For 9 chlorine-doped crystals that contain sulfur, the table gives change in volume per atom, maximum gap near the Fermi level and distance to the site's neighbours. The values come from PBE+D3(BJ) calculations that I run in VASP.

| crystal | crystal structure | defect | change in volume (%) | max. gap near the Fermi level (eV) | mean distance to neighbours (Å) |
|---|---|---|---|---|---|
| Bi4Te3S3 | R3m | Cl-doped, cell of 30 atoms | 0.90 | 0.32 | 3.106 |
| Sn4Se7S | P3m1 | Cl-doped, cell of 36 atoms | 0.52 | 0.33 | 2.808 |
| ZrHfS4 | P-3m1 | Cl-doped, cell of 36 atoms | -0.11 | 0.54 | 2.678 |
| Hf2TiS6 | C2/m | Cl-doped, cell of 27 atoms | 0.53 | 0.61 | 2.619 |
| WMoS4 | R3m | Cl-doped, cell of 24 atoms | 0.45 | 0.51 | 2.523 |
| WS2 | R3m | Cl-doped, cell of 48 atoms | 0.09 | 0.86 | 2.507 |
| WSeS | R3m | Cl-doped, cell of 36 atoms | -0.04 | 0.77 | 2.496 |
| Mo2SeS3 | P-3m1 | Cl-doped, cell of 36 atoms | -0.04 | 0.43 | 2.493 |
| NiPS3 | C2/m | Cl-doped, cell of 30 atoms | 1.79 | 0.23 | 2.034 |

Cl-doped Bi4Te3S3 has the largest distance to the site's neighbours in the table, 3.106 Å, and Cl-doped NiPS3 the smallest, 2.034 Å. In this table, the distance to the site's neighbours does not follow the change in volume per atom in any clear way.